## Maximum shift of a host atom and outward shift of the neighbours of point defects in crystals that contain ruthenium

For 11 point defects in crystals that contain ruthenium, the maximum shift of a host atom and outward shift of the neighbours given here were computed at the r2SCAN level using the unnamed code.

\begin{tabular}{lrrrr}
\hline
crystal & crystal structure & defect & max. shift of a host atom (Å) & mean outward shift of neighbours (Å) \\
\hline
RuTe2 & Pa-3 & Ru vacancy, cell of 23 atoms & 0.049 & 0.038 \\
RuWSi & P-62m & W vacancy, cell of 26 atoms & 0.296 & -0.008 \\
LiZn2Ru & Heusler & Zn vacancy, cell of 31 atoms & 0.151 & -0.087 \\
Al4Co2CuRu & I4/mmm & Cu-on-Ru antisite, cell of 32 atoms & 0.020 & 0.006 \\
Ru & hcp & Ru vacancy, cell of 35 atoms & 0.026 & -0.002 \\
Ru4Si3Ge & R3 & Ge-on-Si antisite, cell of 32 atoms & 0.056 & 0.021 \\
Sc3AuRu2 & P4/mmm & Au-on-Ru antisite, cell of 24 atoms & 0.065 & 0.060 \\
Al6Co3NiRu2 & Pmmm & Ni-on-Ru antisite, cell of 24 atoms & 0.039 & -0.003 \\
NiRu & R-3m & Ni vacancy, cell of 31 atoms & 0.024 & -0.011 \\
AlRu & CsCl type & Ru-on-Al antisite, cell of 32 atoms & 0.021 & -0.006 \\
Al3NiRu & I4mm & Ru-on-Ni antisite, cell of 25 atoms & 0.064 & 0.003 \\
\hline
\end{tabular}

Among the crystals listed, the W vacancy in RuWSi has the largest maximum shift of a host atom, at 0.296 Å, while the Cu-on-Ru antisite in Al4Co2CuRu has the smallest, at 0.020 Å. In this set of crystals, the maximum shift of a host atom shows no clear dependence on the outward shift of the neighbours.